### Computed work function and density of states near the Fermi level of selected films that contain molybdenum

The table below gives the work function and density of states near the Fermi level of 10 films that contain molybdenum, calculated with RPBE in SIESTA 5.4.2. Structural relaxation was done beforehand, with PBEsol.

| crystal | crystal structure | film | work function (eV) | DOS within 0.2 eV of the Fermi level (states/eV per atom) |
|---|---|---|---|---|
| ReMoTe2S2(110) | Imm2 | 15.0 Å | 4.4 | 0.30 |
| W2MoSi6(100) | C2/m | 15.6 Å | 4.3 | 0.31 |
| WMoSi3Ge(010) | Amm2 | 9.1 Å | 4.0 | 0.46 |
| WMoSi4(100) | C2/m | 7.8 Å | 4.3 | 0.51 |
| TiMoC2(11-20) | P-6m2 | 7.1 Å | 3.5 | 0.54 |
| NaMoO2(11-20) | R-3m | 4.2 Å | 1.9 | 0.59 |
| Mo2N(11-20) | R-3m | 5.8 Å | 3.5 | 0.69 |
| Ti2Mo3(100) | C2/m | 19.0 Å | 2.7 | 1.06 |
| Ta6Mo(001) | C2/m | 14.5 Å | 3.2 | 1.06 |
| NbMo2(100) | Fmmm | 6.3 Å | 3.0 | 1.32 |

- The work function ranges from 1.9 eV for NaMoO2(11-20) to 4.4 eV for ReMoTe2S2(110).
- In most cases, a crystal whose work function is larger has a lower density of states near the Fermi level.
- One exception is Ta6Mo(001). Its work function of 3.2 eV is larger than the 1.9 eV of NaMoO2(11-20), but its density of states near the Fermi level, 1.06 states/eV per atom, is higher than that of NaMoO2(11-20), 0.59 states/eV per atom.
- Taking only the 3 crystals that contain silicon, the work function averages 4.2 eV. The remaining crystals average 3.2 eV.